The calculations used LDA as implemented in VASP. They were carried out for 6 crystals of space group Pnma that contain phosphorus. The table gives the resulting mean nearest-neighbour distance and lattice parameter c.

| crystal | mean nearest-neighbour distance (Å) | c (Å) |
|---|---|---|
| MnP | 2.2246 | 5.7862 |
| MnCuP | 2.2081 | 6.8693 |
| MnCoP | 2.1978 | 6.5268 |
| MnNiP | 2.1879 | 6.6083 |
| WP | 2.4492 | 6.1992 |
| CoP | 2.1660 | 5.4393 |

The lattice parameters c and the mean nearest-neighbour distances of these crystals appear unrelated.